Net spin moment per atom, work function and density of states near the Fermi level of films with (110) faces from calculation

The table below lists the net spin moment per atom, work function and density of states near the Fermi level of 10 films with (110) faces, calculated at the PBE level with CP2K. All calculations were carried out on structures that had been relaxed beforehand using PBEsol.

<table>
<tr><th>crystal</th><th>crystal structure</th><th>film</th><th>net moment per atom (μB)</th><th>work function (eV)</th><th>DOS within 0.2 eV of the Fermi level (states/eV per atom)</th></tr>
<tr><td>Ti3SO5(110)</td><td>–</td><td>10 Å, S at the surface</td><td>0.020</td><td>5.75</td><td>0.2</td></tr>
<tr><td>MnCoSb4(110)</td><td>P2/m</td><td>5.7 Å</td><td>0.135</td><td>4.29</td><td>0.4</td></tr>
<tr><td>Al2CoAg(110)</td><td>–</td><td>8 Å, Al at the surface</td><td>0.000</td><td>4.75</td><td>0.5</td></tr>
<tr><td>MnNi2Sn(110)</td><td>Heusler</td><td>8.4 Å</td><td>1.100</td><td>4.20</td><td>0.6</td></tr>
<tr><td>TaMn2Al(110)</td><td>Heusler</td><td>8.4 Å</td><td>0.814</td><td>4.67</td><td>0.8</td></tr>
<tr><td>Fe2PdPt(110)</td><td>Pmmm</td><td>8.7 Å</td><td>1.700</td><td>4.63</td><td>0.8</td></tr>
<tr><td>FePt(110)</td><td>P4/mmm</td><td>3.8 Å</td><td>1.796</td><td>4.82</td><td>0.9</td></tr>
<tr><td>TiFeRh2(110)</td><td>–</td><td>8 Å, Ti at the surface</td><td>0.917</td><td>4.51</td><td>1.0</td></tr>
<tr><td>Fe(110)</td><td>bcc</td><td>5.9 Å</td><td>2.594</td><td>4.75</td><td>1.0</td></tr>
<tr><td>FeNi(110)</td><td>P4/mmm</td><td>7.0 Å</td><td>1.740</td><td>4.28</td><td>1.0</td></tr>
</table>

Across the table, the net spin moment per atom generally follows the density of states near the Fermi level: where the density of states near the Fermi level is higher, the net spin moment per atom is usually larger too. This trend does not hold for every pair, however. Of TiFeRh2(110) and Fe2PdPt(110), TiFeRh2(110) has the higher density of states near the Fermi level (1.0 states/eV per atom against 0.8 states/eV per atom), yet its net spin moment per atom (0.917 μB) is smaller than that of Fe2PdPt(110) (1.700 μB). The 5 crystals that contain iron have a mean net spin moment per atom of 1.749 μB, while the remaining ones average 0.414 μB. The net spin moment per atom is largest for Fe(110) (2.594 μB) and smallest for Al2CoAg(110) (0.000 μB).